The table below holds 11 crystals of space group R-3m. Its columns give the basal-plane Drude plasma energy, volume per atom and formation energy. The values come from calculations with PBEsol in GPAW.

```
crystal  basal-plane Drude plasma energy (eV)  volume per atom (Å³)  formation energy (eV/atom)
Y2C                                       2.9                22.180                     -0.3408
ZrTiC2                                    3.3                11.314                     -0.8710
HfTiC2                                    3.6                11.146                     -0.9041
CoPdO2                                    4.3                10.163                     -0.8815
Al2AsP                                    5.6                17.050                     -0.3007
HfNbC2                                    5.6                11.589                     -0.8418
AuPd                                      6.1                15.921                     -0.0439
AgPd                                      6.7                15.497                     -0.0529
Ta2Mo3                                    6.8                16.171                     -0.1701
CuPd                                      7.0                13.192                     -0.0832
AlCu                                      8.7                13.363                     -0.1188
```

Crystals with a higher formation energy mostly have a higher basal-plane Drude plasma energy as well. This is a tendency, not a strict rule. Compare Y2C with CoPdO2. The formation energy of Y2C is higher, -0.3408 eV/atom against -0.8815 eV/atom. But the basal-plane Drude plasma energy of Y2C is lower, 2.9 eV against 4.3 eV. Likewise, compare AuPd with AlCu. The formation energy of AuPd is -0.0439 eV/atom, and that of AlCu is -0.1188 eV/atom. The higher formation energy belongs to AuPd. The basal-plane Drude plasma energy of AuPd is nevertheless lower, with 6.1 eV against 8.7 eV.